The table below lists effective hole mass, bulk modulus, formation energy and band gap for 8 crystals of space group Pmn2_1, all calculated with PBEsol in GPAW.

```
crystal  hole mass (mₑ)  bulk modulus (GPa)  formation energy (eV/atom)  band gap (eV)
AlInSe2           0.309               32.86                     -0.5417          0.910
RuTeSe            0.496              134.22                     -0.4027          0.487
Al2SbAs           0.335               62.00                     -0.2576          0.784
LiGaS2            1.035               42.55                     -0.9421          1.442
FeTeS             0.638              132.87                     -0.4161          0.326
GaInSeS           0.397               36.29                     -0.5100          0.890
CdPbSe2           0.350               46.81                     -0.4563          0.580
RuAsP             0.917              187.01                     -0.5490          0.332
```

On the whole, a crystal with a higher bulk modulus usually has a smaller band gap. The tendency does not hold for RuTeSe compared with FeTeS. Although the bulk modulus of RuTeSe is higher, at 134.22 GPa against 132.87 GPa, its band gap of 0.487 eV is larger than the 0.326 eV of FeTeS. For the bulk modulus, the extremes are RuAsP (187.01 GPa) and AlInSe2 (32.86 GPa). Band gaps calculated with PBEsol are usually smaller than measured ones.